### Calculated minimum direct gaps of crystals that contain yttrium

For 13 crystals that contain yttrium, the minimum direct gaps were calculated with WC using FLEUR, and the results are collected in the table below. All structures were first relaxed with PBEsol and then used unchanged in the calculations. The mean atomic mass is derived from the formula alone and is included for reference.

| crystal | structure | mean atomic mass (u) | minimum direct gap (eV) |
|---|---|---|---|
| YSc3AlN5 | Cm | 32.08 | 0.84 |
| YSc2AlN4 | Cm | 32.73 | 1.26 |
| YSc3GaN5 | Cm | 36.35 | 1.14 |
| LaYAl2O6 | P4/mmm | 37.78 | 3.48 |
| YSc3Ga3N7 | R3m | 37.93 | 1.26 |
| Y2ScAlN4 | R3m | 38.22 | 1.07 |
| YSc3InN5 | R3m | 40.86 | 1.27 |
| YSc3InN5 | Cm | 40.86 | 1.24 |
| YGaN2 | P-4m2 | 46.66 | 1.73 |
| YSc2In2N5 | I4mm | 47.85 | 0.56 |
| YSc2In2N5 | Imm2 | 47.85 | 1.24 |
| Y2GaN3 | I4/mmm | 48.26 | 0.70 |
| YNiSb | half-Heusler | 89.79 | 1.27 |

The minimum direct gap ranges from 0.56 eV for YSc2In2N5 (I4mm) to 3.48 eV for LaYAl2O6. There is no obvious connection between the minimum direct gap and the mean atomic mass of these crystals. Along YSc3AlN5 0.84 eV, YSc3GaN5 1.14 eV, YSc3InN5 (Cm) 1.24 eV, one element moves down its group and the minimum direct gap grows at each step. YSc2AlN4 and YNiSb have almost the same minimum direct gap (1.26 eV and 1.27 eV) but clearly different values of mean atomic mass (32.73 u and 89.79 u).